**Table of volume per atom and formation energy for crystals that contain gallium**

The table lists the volume per atom and formation energy of 13 crystals that contain gallium, calculated with PBE in SIESTA.

| crystal | structure | volume per atom (Å³) | formation energy (eV/atom) |
|---|---|---|---|
| Ga3In3SbAs5 | Pm | 28.240 | -0.26 |
| GaInSe2 | I222 | 26.895 | -0.50 |
| Al5Ga3Au4 | P-43m | 19.158 | -0.31 |
| GaIr2Sb | P-6m2 | 18.610 | -0.10 |
| Lu2GaPt8Sb | R3m | 18.329 | -0.68 |
| Zn4GaRe | F-43m | 14.528 | 0.25 |
| Ga2Cd3O6 | R3m | 13.869 | -1.40 |
| MgScGaO4 | R3m | 11.711 | -2.72 |
| Ga3AlN4 | P-43m | 11.582 | -0.82 |
| GaAlN2 | P-6m2 | 10.906 | -0.85 |
| ScGaO3 | Pnma | 10.483 | -2.67 |
| AlGaO3 | R32 | 9.540 | -2.47 |
| GaAlN2 | R-3m | 9.202 | -0.77 |

Ga3In3SbAs5 has the largest volume per atom (28.240 Å³) and GaAlN2 (R-3m) the smallest volume per atom (9.202 Å³). A higher formation energy mostly goes with a larger volume per atom, though not in every case. Compared with MgScGaO4, GaAlN2 (R-3m) has a higher formation energy (-0.77 eV/atom versus -2.72 eV/atom) and yet a smaller volume per atom (9.202 Å³ versus 11.711 Å³). A further departure occurs for Zn4GaRe and GaInSe2: although Zn4GaRe has a higher formation energy (0.25 eV/atom versus -0.50 eV/atom), its volume per atom (14.528 Å³) is smaller than that of GaInSe2 (26.895 Å³). A mean volume per atom of 21.726 Å³ holds for the 3 crystals that contain antimony, compared with 13.787 Å³ for the remaining ones.